Computed outward shift of the neighbours, maximum shift of a host atom and defect formation energy of point defects in crystals that contain aluminium

Given below: outward shift of the neighbours, maximum shift of a host atom and defect formation energy of 11 point defects in crystals that contain aluminium. All values were calculated with PET-OMat-S+D3(BJ), using UPET.

```
crystal	crystal structure	defect	mean outward shift of neighbours (Å)	max. shift of a host atom (Å)	defect formation energy (eV)
AlIn7N8	P-42m	N vacancy (next to 1 Al), cell of 31 atoms	0.30	0.297	1.73
AlBPN	P-6m2	B-on-Al antisite, cell of 48 atoms	-0.28	0.283	1.17
AlIn3O6	R3	Al-on-In antisite (site 1 of 3), cell of 40 atoms	-0.18	0.242	-2.97
GaAlN2	Cm	Ga vacancy (site 2 of 3), cell of 23 atoms	0.14	0.176	7.64
Al4GaP5	Imm2	Ga-on-P antisite (next to 4 Al), cell of 30 atoms	0.14	0.154	3.61
Al4TeSeS2	P3m1	S-on-Te antisite, cell of 72 atoms	-0.12	0.133	-1.78
Al2InSb3	Imm2	Al-on-In antisite, cell of 30 atoms	-0.13	0.128	-0.04
Al5In2As7	I-4m2	Al-on-As antisite (site 4 of 4), cell of 28 atoms	0.10	0.108	3.52
ScAlN2	P4/mmm	Sc vacancy, cell of 31 atoms	0.03	0.070	9.50
AlGa7Se5S3	P3m1	S-on-Se antisite (site 5 of 5), cell of 48 atoms	-0.05	0.052	-0.36
Sc3AlN4	P-43m	N vacancy, cell of 31 atoms	0.02	0.046	3.59
```

In most cases, the crystal with the larger outward shift of the neighbours also has the higher defect formation energy. Counterexample: the N vacancy in AlIn7N8 and the Sc vacancy in ScAlN2. Outward shift of the neighbours: 0.30 Å and 0.03 Å. Defect formation energy: 1.73 eV and 9.50 eV. So the N vacancy in AlIn7N8 has the larger outward shift of the neighbours and yet the lower defect formation energy. The tendency fails for the S-on-Te antisite in Al4TeSeS2 and the B-on-Al antisite in AlBPN too: with -0.12 Å against -0.28 Å, the S-on-Te antisite in Al4TeSeS2 has the larger outward shift of the neighbours, but with -1.78 eV against 1.17 eV, its defect formation energy is lower than that of the B-on-Al antisite in AlBPN. Outward shift of the neighbours: maximum 0.30 Å (the N vacancy in AlIn7N8), minimum -0.28 Å (the B-on-Al antisite in AlBPN). Each defect is neutral, and any atom added or removed is exchanged with its pure element.